Calculated volume per atom, band gap and electronic permittivity for 14 crystals of three elements. Method: r2SCAN+D3(BJ)-ATM. Code: the unnamed code. Mean atomic mass is not a calculated result. It follows from the formula.

| crystal | structure | mean atomic mass (u) | volume per atom (Å³) | band gap (eV) | electronic relative permittivity |
|---|---|---|---|---|---|
| ScAlO3 | R-3c | 24 | 9.35 | 4.52 | 4.225 |
| LaAlO3 | R-3c | 43 | 10.83 | 4.38 | 4.402 |
| TiSnO4 | I4_1md | 38 | 11.21 | 2.21 | 5.354 |
| SrTiO3 | cubic perovskite | 37 | 11.85 | 2.28 | 5.630 |
| BaTiO3 | Amm2 | 47 | 12.89 | 2.61 | 5.373 |
| BaTiO3 | R3m | 47 | 12.90 | 2.80 | 5.331 |
| Si2SnO6 | C2 | 30 | 13.73 | 4.11 | 2.689 |
| BaZrO3 | cubic perovskite | 55 | 14.78 | 3.75 | 4.484 |
| AlAgS2 | P6_3/mmc | 50 | 19.40 | 2.08 | 6.408 |
| AlAgSe2 | P6_3/mmc | 73 | 22.84 | 1.35 | 7.084 |
| ZnBe3Te4 | P-43m | 75 | 23.74 | 2.24 | 7.141 |
| ZnBeTe2 | P-4m2 | 82 | 25.16 | 2.04 | 7.358 |
| Zn3BeTe4 | P-43m | 89 | 26.63 | 2.31 | 7.583 |
| Rb2PtCl6 | Fm-3m | 64 | 26.81 | 2.08 | 3.204 |

Most crystals here follow one pattern. The higher the mean atomic mass, the higher the electronic permittivity. A few break it. Not all pairs follow. For Rb2PtCl6, mean atomic mass is 64 u and electronic permittivity is 3.204. For SrTiO3, mean atomic mass is 37 u and electronic permittivity is 5.630. So the higher mean atomic mass comes with the lower electronic permittivity here. Zn3BeTe4 has the highest electronic permittivity in the table, 7.583. Si2SnO6 has the lowest, 2.689. Mean electronic permittivity for the 3 crystals that contain beryllium: 7.361. For the rest: 4.926.